10 crystals of two elements with their net spin moment per atom, density of states near the Fermi level and Fermi velocity, calculated with AM05 in SIESTA. Before these calculations, all structures were relaxed with PBEsol.

```
crystal           net moment per atom (μB)  DOS within 0.2 eV of the Fermi level (states/eV per atom)  mean Fermi velocity (×10⁵ m/s)
FePt (CsCl type)                       1.7                                                       1.49                           3.010
FeSi (rock salt)                       0.5                                                       1.41                           2.469
FeAs (P6_3/mmc)                        0.8                                                       1.36                           2.293
CoAg (WC type)                         0.8                                                       1.26                           2.829
Co2Ni (I4/mmm)                         1.3                                                       1.12                           3.033
CoNi (R-3m)                            1.1                                                       1.08                           3.441
CoCu (C2/m)                            0.8                                                       0.85                           3.004
FePt (R-3m)                            1.6                                                       0.77                           4.405
MnSe (NiAs type)                       2.0                                                       0.73                           3.454
MnN (rock salt)                        1.3                                                       0.60                           5.108
```

Mostly, a crystal with a larger net spin moment per atom also has a higher Fermi velocity. FePt (CsCl type) and MnN go against this. FePt (CsCl type) has the larger net spin moment per atom (1.7 μB against 1.3 μB) but a lower Fermi velocity (3.010 ×10⁵ m/s against 5.108 ×10⁵ m/s).